## Change in volume per atom, distance to the site's neighbours and maximum gap near the Fermi level for a set of point defects in crystals that contain scandium

This table holds the change in volume per atom, distance to the site's neighbours and maximum gap near the Fermi level that I calculated for 9 point defects in crystals that contain scandium. The calculations were done with PBE in the unnamed code.

| crystal | crystal structure | defect | change in volume (%) | mean distance to neighbours (Å) | max. gap near the Fermi level (eV) |
|---|---|---|---|---|---|
| ScGa2N3 | P6_3mc | 25% Cd | 5.9 | 2.222 | 0.43 |
| ScAlGa4N6 | Cm | P-doped, cell of 36 atoms | 3.5 | 2.310 | 1.66 |
| ScInN2 | R-3m | Zn-doped, cell of 32 atoms | −1.1 | 2.322 | 1.07 |
| YSc4InN6 | C2 | C-doped, cell of 36 atoms | 0.7 | 2.328 | 0.49 |
| Sc7InN8 | C2/m | Y-doped, cell of 48 atoms | 1.2 | 2.337 | 0.40 |
| ScAlN2 | P3m1 | P-doped, cell of 36 atoms | 3.5 | 2.383 | 2.58 |
| Sc3In2N5 | C2/m | 25% Cd | 0.5 | 2.398 | 1.68 |
| Y2Sc2InN5 | C2/m | O-doped, cell of 30 atoms | −0.2 | 2.426 | 0.84 |
| Sc2GaInN4 | P3m1 | Se-doped, cell of 32 atoms | 4.9 | 2.572 | 0.95 |

Within this set, the distance to the site's neighbours does not follow the maximum gap near the Fermi level in any recognizable manner. For the 6 crystals that contain indium, the distance to the site's neighbours averages 2.397 Å. For all other crystals in the table it averages 2.305 Å. I find the largest distance to the site's neighbours for Se-doped Sc2GaInN4 (2.572 Å) and the smallest for ScGa2N3 with 25% Cd (2.222 Å).